Below are the calculated elastic constant C11, longitudinal speed of sound, transverse speed of sound and maximum zone-centre phonon frequency without LO shift of 11 crystals of two elements. The calculations used SevenNet-l3i5 as implemented in SevenNet 0.13.0.

| crystal | C11 (GPa) | longitudinal speed of sound (km/s) | transverse speed of sound (km/s) | max. phonon at Γ, no LO shift (cm⁻¹) |
|---|---|---|---|---|
| SrHg (CsCl type) | 48.0 | 2.58 | 1.440 | 68 |
| LaSe (rock salt) | 182.1 | 4.22 | 2.117 | 170 |
| FePt3 (Cu3Au type) | 400.8 | 4.94 | 2.386 | 189 |
| YN (rock salt) | 285.4 | 7.19 | 4.298 | 229 |
| Ni3Si (Cu3Au type) | 279.9 | 6.30 | 3.159 | 307 |
| Mg11Co2 (I-43m) | 76.8 | 5.16 | 2.512 | 333 |
| Ta3S4 (P6_3/m) | 139.7 | 4.36 | 2.434 | 371 |
| InN (wurtzite) | 197.1 | 5.40 | 2.758 | 554 |
| Nb2C (CdI2 type) | 309.5 | 6.34 | 3.175 | 615 |
| Si9C (I-4m2) | 153.0 | 8.24 | 4.452 | 625 |
| Ta2C (CdI2 type) | 374.9 | 5.11 | 2.546 | 686 |

In most pairs of crystals, the one with the higher longitudinal speed of sound also has the higher transverse speed of sound. The tendency does not hold for FePt3 and Ta3S4. Although the longitudinal speed of sound of FePt3 is higher (4.94 km/s compared with 4.36 km/s), its transverse speed of sound of 2.386 km/s is lower than the 2.434 km/s of Ta3S4. Of all the entries, Si9C reaches the highest transverse speed of sound and SrHg the lowest, with 4.452 km/s and 1.440 km/s respectively.